Calculated densities of states near the Fermi level of crystals that contain strontium

The table below gives the densities of states near the Fermi level of 6 crystals that contain strontium, as calculated with r2SCAN+D3(BJ) in VASP. Before these calculations, the structures were relaxed with a different method, r2SCAN. The mean atomic mass is not a result of the calculations. It follows directly from the chemical formula.

| crystal | DOS within 0.2 eV of the Fermi level (states/eV per atom) | mean atomic mass (u) |
|---|---|---|
| SrCd (CsCl type) | 0.69 | 100.0 |
| SrCu2O3 (Cmmm) | 0.30 | 43.8 |
| SrAg2Si2 (I4/mmm) | 0.29 | 71.9 |
| SrLaCuO4 (I4mm) | 0.26 | 50.6 |
| SrSnP (P4/nmm) | 0.26 | 79.1 |
| SrAuSi3 (I4mm) | 0.23 | 73.8 |

Within this set of crystals, the density of states near the Fermi level shows no evident dependence on the mean atomic mass. At the upper end of the range in density of states near the Fermi level stands SrCd, with 0.69 states/eV per atom. At the lower end stands SrAuSi3, with 0.23 states/eV per atom.